# Table of change in volume per atom and distance to the site's neighbours, point defects in crystals that contain germanium

Listed here are 18 point defects in crystals that contain germanium together with their change in volume per atom and distance to the site's neighbours, each calculated with r2SCAN in the unnamed plane-wave code.

\begin{tabular}{lrrrr}
\hline
crystal & crystal structure & defect & change in volume (\%) & mean distance to neighbours (Å) \\
\hline
ScGaSiGeO7 & P1 & B-doped, cell of 44 atoms & -2.508 & 1.4782 \\
BaGeB2O6 & R-3 & 12.5\% Al & 2.171 & 1.7551 \\
Al2Ga2GeO8 & C2/m & N-doped, cell of 26 atoms & 0.931 & 1.9241 \\
Ge3C & Cm & 3.7\% Al & -0.491 & 1.9781 \\
GeO2 & P3\_121 & 4.17\% Se & 4.939 & 2.2713 \\
Ag2GeS3 & Cmc2\_1 & Ga-doped, cell of 36 atoms & -0.456 & 2.2908 \\
Si2Ge9C & P3m1 & P-doped, cell of 36 atoms & -0.017 & 2.3887 \\
Si3Ge4 & Imm2 & 8.33\% As & 0.672 & 2.4985 \\
CdGeP2 & I-42d & S-doped, cell of 32 atoms & 0.745 & 2.5406 \\
NiPd2PtGe4 & Pm & 6.25\% As & 0.434 & 2.5408 \\
Ge7Sn & Amm2 & 3.57\% As & 1.008 & 2.5509 \\
SiGe & zinc blende & Sb-doped, cell of 32 atoms & 1.247 & 2.5780 \\
Ni8Si7Ge & Cm & 12.5\% Ag & 5.034 & 2.6029 \\
NiPtGe & Pmmn & 12.5\% Cu & 0.685 & 2.6646 \\
ZnCu2GeTe4 & I-4 & Au-doped, cell of 40 atoms & 0.034 & 2.6894 \\
Sc2Au2GeSn & P-4m2 & Mg-doped, cell of 24 atoms & -0.067 & 2.7070 \\
WSiGe & Cm & 6.67\% Sb & 1.236 & 2.7357 \\
GeSn2Te4 & P-1 & Sb-doped, cell of 35 atoms & 0.343 & 3.0768 \\
\hline
\end{tabular}

The distance to the site's neighbours ranges from 1.4782 Å for B-doped ScGaSiGeO7 to 3.0768 Å for Sb-doped GeSn2Te4. No clear relation between the change in volume per atom and the distance to the site's neighbours is apparent in this table. The mean distance to the site's neighbours is 1.8572 Å among the 4 crystals that contain oxygen and 2.5602 Å among those that do not.